**Work function and density of states near the Fermi level in a set of films that contain molybdenum**

For 7 films that contain molybdenum, I calculated work function and density of states near the Fermi level with revPBE in SIESTA, and the table collects them. All calculations start from structures already relaxed with PBE.

```
crystal,crystal structure,film,work function (eV),DOS within 0.2 eV of the Fermi level (states/eV per atom)
TaNbMo3(11-20),R3m,6.8 Å,4.186,1.099
W4Mo(010),Fmmm,4.5 Å,4.242,1.007
TiCo2MoSi2(100),Pmn2_1,7.2 Å,4.137,0.970
Mo2C(001),Pbcn,7.8 Å,3.166,0.782
ZrMoTe8(100),P422,13.1 Å,4.556,0.646
IrMoO5(010),Amm2,9.8 Å,5.052,0.313
ZrMoN2(11-20),P-6m2,5.5 Å,2.813,0.276
```

For these crystals, knowing the density of states near the Fermi level tells you little about the work function. Of all entries, TaNbMo3(11-20) shows the highest density of states near the Fermi level, 1.099 states/eV per atom, and ZrMoN2(11-20) the lowest, 0.276 states/eV per atom.